## Calculated effective electron mass and density for crystals of space group C2/m

The workflow computed effective electron mass and density for 12 crystals of space group C2/m. It used PBEsol as the method and SIESTA 5.4.2 as the program. The results are collected in the following table. The column for mean atomic mass does not come from the calculations. It is derived from the formula of each crystal.

| crystal | electron mass (mₑ) | mean atomic mass (u) | density (g/cm³) |
|---|---|---|---|
| MgGeO3 | 0.3 | 29.0 | 4.345 |
| Al3InO6 | 0.3 | 29.2 | 4.467 |
| La2Si2O7 | 0.6 | 40.5 | 4.626 |
| Mg3ZnSe4 | 0.3 | 56.8 | 4.670 |
| Zr3Si2O10 | 1.3 | 32.7 | 4.737 |
| ZrSi4GeN8 | 0.3 | 27.7 | 4.782 |
| Cd2HgC3N6 | 0.8 | 45.5 | 5.620 |
| Sc2AlIn2N5 | 0.5 | 41.7 | 6.100 |
| La2ScAlO6 | 0.9 | 44.6 | 6.195 |
| HfPt2SnS8 | 0.3 | 78.7 | 6.260 |
| MgSn2Pb3Te6 | 0.2 | 137.4 | 7.175 |
| LaInAu2O4 | 0.4 | 89.0 | 8.672 |

Sorting by mean atomic mass gives a rough picture of the density. Crystals with a higher mean atomic mass mostly also have a higher density. La2Si2O7 and ZrSi4GeN8 are an example of an exception. Although the mean atomic mass of La2Si2O7 is higher, at 40.5 u against 27.7 u, its density is lower, at 4.626 g/cm³ against 4.782 g/cm³.

La2Si2O7 has the heavier atoms of the two, yet it is less dense than ZrSi4GeN8. The reason is that its atoms take up more room. Its volume per atom is 14.55 Å³, against 9.63 Å³ for ZrSi4GeN8. Averaged over the 3 crystals that contain silicon, the density is 4.715 g/cm³. Averaged over the others, it is 5.945 g/cm³. The density is highest for LaInAu2O4 (8.672 g/cm³) and lowest for MgGeO3 (4.345 g/cm³).